Crystals of space group R-3m: density, band gap and mean nearest-neighbour distance

This table contains 15 crystals of space group R-3m. Their density, band gap and mean nearest-neighbour distance were not taken from experiment but calculated with revTPSS in VASP.

| crystal | density (g/cm³) | band gap (eV) | mean nearest-neighbour distance (Å) |
|---|---|---|---|
| K2CdSe2O6 | 4.1 | 3.98 | 1.9813 |
| Rb2CdSe2O6 | 4.6 | 3.96 | 2.0140 |
| Cs2CdSe2O6 | 5.0 | 3.92 | 2.0545 |
| Na2CdSe2O6 | 4.2 | 3.88 | 1.9100 |
| Si5SnN8 | 4.8 | 2.51 | 1.8434 |
| Mg2SeS | 3.5 | 2.24 | 2.6562 |
| HfSi5N8 | 5.5 | 1.87 | 1.8448 |
| K4ZnAs2 | 2.4 | 0.95 | 2.9163 |
| CoPd | 10.7 | 0.00 | 2.6094 |
| Al4CoNiRu2 | 7.2 | 0.00 | 2.5059 |
| Mo3Sb2 | 9.2 | 0.00 | 2.7471 |
| SiSn | 4.5 | 0.00 | 2.5450 |
| TlBi | 11.4 | 0.00 | 3.4625 |
| NiRh | 11.0 | 0.00 | 2.5659 |
| CdSnAs2 | 7.0 | 0.00 | 2.8181 |

For most crystals in the table, a higher density is accompanied by a smaller band gap. One deviation is found for Rb2CdSe2O6 and K4ZnAs2. The density is 4.6 g/cm³ for Rb2CdSe2O6 and 2.4 g/cm³ for K4ZnAs2, while the band gap is 3.96 eV and 0.95 eV, so the band gap of Rb2CdSe2O6 is larger despite its higher density. Another exception is given by HfSi5N8 and SiSn. Although the density of HfSi5N8 is higher than that of SiSn (5.5 g/cm³ against 4.5 g/cm³), the band gap of HfSi5N8 is larger (1.87 eV against 0.00 eV). The series Na2CdSe2O6 3.88 eV, K2CdSe2O6 3.98 eV, Rb2CdSe2O6 3.96 eV, Cs2CdSe2O6 3.92 eV differs only in one element, taken from successive periods of the same group. The band gap changes direction along the series. The 4 crystals that contain oxygen have a mean band gap of 3.94 eV, the remaining ones a mean of 0.69 eV.